Calculated distance to the site's neighbours and change in volume per atom of point defects in crystals that contain zirconium

Listed are 14 point defects in crystals that contain zirconium and their distance to the site's neighbours and change in volume per atom. The calculations used SevenNet-0 and were carried out in SevenNet.

| crystal | crystal structure | defect | mean distance to neighbours (Å) | change in volume (%) |
|---|---|---|---|---|
| Zr6CN5 | Cmmm | 10% O | 2.39 | 0.28 |
| ZrHf3N4 | Pm-3m | Ti-doped, cell of 32 atoms | 2.22 | -1.24 |
| Zr2HfN3 | P-3m1 | 8.33% F | 2.44 | 0.85 |
| Zr3CN2 | P-6m2 | B-doped, cell of 36 atoms | 2.38 | 0.52 |
| Ba3Zr2O7 | I4/mmm | F-doped, cell of 24 atoms | 2.42 | 1.23 |
| ZrHfN2 | P-6m2 | Ti-doped, cell of 36 atoms | 2.25 | -1.07 |
| ZrNi2Si2 | I4/mmm | 25% Ga | 2.35 | 2.34 |
| ZrTiPt6 | P6_3/mmc | Mn-doped, cell of 32 atoms | 2.85 | 0.20 |
| ZrTiNO | R3m | 14.3% Nb | 2.30 | 1.27 |
| Zr5Pb3 | P6_3/mcm | 10% Hf | 3.03 | -0.42 |
| ZrO2 | P4_2/nmc | F-doped, cell of 24 atoms | 2.17 | 0.64 |
| Zr2InN | P6_3/mmc | Cd-doped, cell of 32 atoms | 3.24 | 0.08 |
| ZrSiC2 | P6_3mc | 25% N | 1.98 | -2.67 |
| ZrHfCN | R3m | 14.3% O | 2.39 | 0.17 |

The distance to the site's neighbours and the change in volume per atom show no clear relation in this table. At one end of the distance to the site's neighbours column stands Cd-doped Zr2InN with 3.24 Å. At the other end stands ZrSiC2 with 25% N with 1.98 Å.